In this example, VASP 6.6.1 and PBE+D3(BJ) were used to calculate the minimum direct gaps for 11 crystals that contain gallium, and the results are collected in the table below. For the geometry, the structures were taken as relaxed earlier with PBEsol. The column with the mean atomic mass is worked out from the formula and is not an output of the calculations.

```
crystal             mean atomic mass (u)  minimum direct gap (eV)
GaAs (zinc blende)                  72.3                      0.4
AlGa2As3 (P-4m2)                    65.2                      0.8
Al2GaP3 (Imm2)                      36.1                      1.9
AlGaIn2As4 (I-4)                    78.3                      0.4
GaAgSe2 (I-42d)                     83.9                      0.3
ZnGa4CdO8 (F-43m)                   41.8                      2.1
GaAs (wurtzite)                     72.3                      0.4
AlGa4As4N (I-4m2)                   62.0                      0.2
Ga5As3P2 (R3m)                      63.5                      0.9
GaAlN2 (R3m)                        31.2                      2.7
GaP (wurtzite)                      50.3                      1.4
```

A quick scan shows that the minimum direct gap ranges from 0.2 eV for AlGa4As4N up to 2.7 eV for GaAlN2. Next, compare minimum direct gap and mean atomic mass. In this table, a larger minimum direct gap usually goes along with a lower mean atomic mass. Exceptions do occur, such as GaAs (zinc blende) compared with AlGa4As4N. With 0.4 eV against 0.2 eV, GaAs (zinc blende) has the larger minimum direct gap, but its mean atomic mass (72.3 u) is higher than that of AlGa4As4N (62.0 u). The 6 crystals that contain arsenic have a mean minimum direct gap of 0.5 eV. For the others, the mean is 1.7 eV.